### The longitudinal speed of sound and transverse speed of sound of crystals that contain arsenic

We calculated the longitudinal speed of sound and transverse speed of sound of 18 crystals that contain arsenic with PET-OMAD-S, using UPET 0.3.1, and collect the results here. The mean atomic mass is not a result of the calculations. It follows directly from the formula.

```json
[
  {"crystal": "Ga2InBi2As", "structure": "Cm", "longitudinal speed of sound (km/s)": 3.157, "mean atomic mass (u)": 125, "transverse speed of sound (km/s)": 1.66},
  {"crystal": "Y2GaSn2As", "structure": "Amm2", "longitudinal speed of sound (km/s)": 3.884, "mean atomic mass (u)": 93, "transverse speed of sound (km/s)": 1.92},
  {"crystal": "Cd2Sn2As3P", "structure": "C2", "longitudinal speed of sound (km/s)": 4.027, "mean atomic mass (u)": 90, "transverse speed of sound (km/s)": 2.16},
  {"crystal": "AlGa4Sb4As", "structure": "Cm", "longitudinal speed of sound (km/s)": 4.131, "mean atomic mass (u)": 87, "transverse speed of sound (km/s)": 2.36},
  {"crystal": "Al2In4SbAs5", "structure": "Cm", "longitudinal speed of sound (km/s)": 4.194, "mean atomic mass (u)": 84, "transverse speed of sound (km/s)": 2.27},
  {"crystal": "In8As4PN3", "structure": "R3m", "longitudinal speed of sound (km/s)": 4.153, "mean atomic mass (u)": 81, "transverse speed of sound (km/s)": 2.03},
  {"crystal": "GaIn2As2P", "structure": "P3m1", "longitudinal speed of sound (km/s)": 4.306, "mean atomic mass (u)": 80, "transverse speed of sound (km/s)": 2.32},
  {"crystal": "AlIn2AsP2", "structure": "I-4m2", "longitudinal speed of sound (km/s)": 4.906, "mean atomic mass (u)": 66, "transverse speed of sound (km/s)": 2.62},
  {"crystal": "Cd2AsP3", "structure": "C2", "longitudinal speed of sound (km/s)": 4.082, "mean atomic mass (u)": 65, "transverse speed of sound (km/s)": 2.26},
  {"crystal": "CaMg2SbAs", "structure": "P-3m1", "longitudinal speed of sound (km/s)": 4.761, "mean atomic mass (u)": 57, "transverse speed of sound (km/s)": 2.85},
  {"crystal": "K4Na4SiGe3As8", "structure": "C2", "longitudinal speed of sound (km/s)": 3.165, "mean atomic mass (u)": 55, "transverse speed of sound (km/s)": 1.51},
  {"crystal": "B2SbAs", "structure": "R3m", "longitudinal speed of sound (km/s)": 6.222, "mean atomic mass (u)": 55, "transverse speed of sound (km/s)": 3.78},
  {"crystal": "Al3As2P", "structure": "I-4m2", "longitudinal speed of sound (km/s)": 6.087, "mean atomic mass (u)": 44, "transverse speed of sound (km/s)": 3.37},
  {"crystal": "Al2GaAsP2", "structure": "I-4m2", "longitudinal speed of sound (km/s)": 6.178, "mean atomic mass (u)": 43, "transverse speed of sound (km/s)": 3.45},
  {"crystal": "Al4As3N", "structure": "P-43m", "longitudinal speed of sound (km/s)": 6.237, "mean atomic mass (u)": 43, "transverse speed of sound (km/s)": 3.40},
  {"crystal": "Al2AsP", "structure": "P4/mmm", "longitudinal speed of sound (km/s)": 5.989, "mean atomic mass (u)": 40, "transverse speed of sound (km/s)": 3.00},
  {"crystal": "Al2AsP", "structure": "P2_1/m", "longitudinal speed of sound (km/s)": 6.120, "mean atomic mass (u)": 40, "transverse speed of sound (km/s)": 3.35},
  {"crystal": "Al5AsP4", "structure": "Imm2", "longitudinal speed of sound (km/s)": 7.115, "mean atomic mass (u)": 33, "transverse speed of sound (km/s)": 3.93}
]
```

If you sort the crystals by longitudinal speed of sound, the transverse speed of sound mostly increases along with it, though a few crystals break the pattern. Compare Al2In4SbAs5 and AlGa4Sb4As. The longitudinal speed of sound is higher for Al2In4SbAs5 (4.194 km/s against 4.131 km/s), but the transverse speed of sound of Al2In4SbAs5 is lower (2.27 km/s against 2.36 km/s), contrary to the trend. Comparing In8As4PN3 with Cd2AsP3 gives a further exception. The longitudinal speed of sound is higher for In8As4PN3 (4.153 km/s against 4.082 km/s), but the transverse speed of sound of In8As4PN3 is lower (2.03 km/s against 2.26 km/s). The 9 crystals that contain aluminium have a mean transverse speed of sound of 3.08 km/s, and the others one of 2.28 km/s. In this table, Al5AsP4 has the highest transverse speed of sound, at 3.93 km/s, and K4Na4SiGe3As8 the lowest, at 1.51 km/s.